Table of density of states near the Fermi level and formation energy for crystals that contain carbon

I ran r2SCAN calculations in VASP 6.6.1 for 7 crystals that contain carbon, and the table gives their density of states near the Fermi level and formation energy. The mean atomic mass column is derived from the formulas, not from the calculations.

```
crystal            DOS within 0.2 eV of the Fermi level (states/eV per atom)  formation energy (eV/atom)  mean atomic mass (u)
Zr3NbC2N2 (R-3m)                                                       0.307                     -1.4723                 52.33
ZrTa4C5 (R-3m)                                                         0.269                     -0.8118                 87.51
Ta2CrC3 (P-3m1)                                                        0.243                     -0.4729                 74.99
Nb2W3C2N3 (P-6m2)                                                      0.233                     -0.5635                 80.34
Zr2Ti2C3N (R-3m)                                                       0.224                     -1.2349                 41.03
Si4SnC (Imm2)                                                          0.113                      0.3563                 40.51
SiGe4C5 (Cm)                                                           0.102                      0.5614                 37.87
```

In this set, Zr3NbC2N2 has the highest density of states near the Fermi level and SiGe4C5 the lowest density of states near the Fermi level, with values of 0.307 states/eV per atom and 0.102 states/eV per atom. The density of states near the Fermi level and the mean atomic mass tend to move together in this set: crystals with a higher density of states near the Fermi level usually have a higher mean atomic mass. An exception to this is Zr3NbC2N2. Its density of states near the Fermi level (0.307 states/eV per atom) is higher than that of Nb2W3C2N3 (0.233 states/eV per atom), yet its mean atomic mass (52.33 u) is lower than the 80.34 u of Nb2W3C2N3.